Here we look at 12 crystals that contain antimony. Their maximum zone-centre phonon frequency without LO shift and density were calculated in UPET with PET-MAD-S 1.6+D3(BJ), and the table below shows the results.

```
crystal        structure  max. phonon at Γ, no LO shift (cm⁻¹)  density (g/cm³)
BiSbTe3               Cm                                166.79            6.968
Sb2S3               R-3m                                293.04            4.696
GaB5Sb3N3             C2                               1334.66            4.048
Mg3Sb2             P-3m1                                256.00            4.121
AlInSbAs             R3m                                353.62            4.942
Sb4Se3S3              Pm                                314.69            5.214
Sb4Te3Se2S            Cm                                191.40            5.955
BiSb3Te2Se4           Cm                                201.23            6.496
SbAsTe2S             R3m                                216.95            5.784
Sb4Te3Se3         Pmn2_1                                209.96            6.013
Sb2Te2Se            R-3m                                185.06            6.176
GaSb         zinc blende                                226.99            5.595
```

Crystals with a higher density tend to have a lower maximum zone-centre phonon frequency without LO shift. You can see an exception in AlInSbAs and Mg3Sb2: AlInSbAs has the higher density of the two, 4.942 g/cm³ compared with 4.121 g/cm³, and still its maximum zone-centre phonon frequency without LO shift (353.62 cm⁻¹) is higher than that of Mg3Sb2 (256.00 cm⁻¹). Of all the crystals here, BiSbTe3 has the highest density (6.968 g/cm³), while GaB5Sb3N3 has the lowest (4.048 g/cm³).